The values in the table come from PET-OMat-S calculations in UPET 0.3.1 and give the transverse speed of sound, bulk modulus, maximum zone-centre phonon frequency without LO shift and elastic constant C44 of 8 crystals that contain nitrogen.

```
crystal            transverse speed of sound (km/s)  bulk modulus (GPa)  max. phonon at Γ, no LO shift (cm⁻¹)  C44 (GPa)
Ta2VN3 (P-6)                                   3.58              281.63                                658.70     149.86
Nb2W2CN (P4mm)                                 3.37              281.72                                633.68     118.61
Hf8Al4CN3 (P-3m1)                              3.03              146.28                                621.92     102.51
Na2AgN (P4/mmm)                                2.29               31.53                                592.20       7.15
Zr4HfC2N3 (R-3m)                               4.26              230.34                                582.54     157.86
VW2N3 (P-6m2)                                  3.66              337.49                                551.66     131.45
TiMoN2 (R-3m)                                  3.62              313.41                                525.21     160.11
InN (rock salt)                                3.33              150.30                                256.81     116.87
```

Zr4HfC2N3 has the highest transverse speed of sound in the table, 4.26 km/s, and Na2AgN has the lowest, 2.29 km/s. On the whole, the transverse speed of sound rises with the elastic constant C44, with some exceptions. The tendency does not hold for Ta2VN3 and VW2N3. With 149.86 GPa against 131.45 GPa, Ta2VN3 has the higher elastic constant C44, yet its transverse speed of sound is lower: 3.58 km/s against 3.66 km/s.